I ran SevenNet-l3i5 calculations in SevenNet 0.13.0 on 8 crystals of two elements, and the table below collects their volume per atom and formation energy. I took the mean atomic mass from the formula, not from the calculations.

| crystal | structure | mean atomic mass (u) | volume per atom (Å³) | formation energy (eV/atom) |
|---|---|---|---|---|
| GeO2 | P4_32_12 | 35 | 15.818 | -1.6137 |
| Co2B | Fddd | 43 | 8.732 | -0.2758 |
| MgAg | R-3m | 66 | 18.996 | -0.1217 |
| Fe2Ni5 | C2/m | 58 | 10.982 | -0.0776 |
| NaGe | Fd-3m | 48 | 22.579 | -0.0227 |
| Mn3Ga | I4/mmm | 59 | 12.150 | -0.0191 |
| NiIr | R-3m | 125 | 12.887 | 0.0159 |
| Ni7Au | P4/mmm | 76 | 11.734 | 0.0635 |

Of all entries, NaGe shows the largest volume per atom, 22.579 Å³. At the other end is Co2B, with 8.732 Å³. The formation energy does not follow the volume per atom in any clear way here.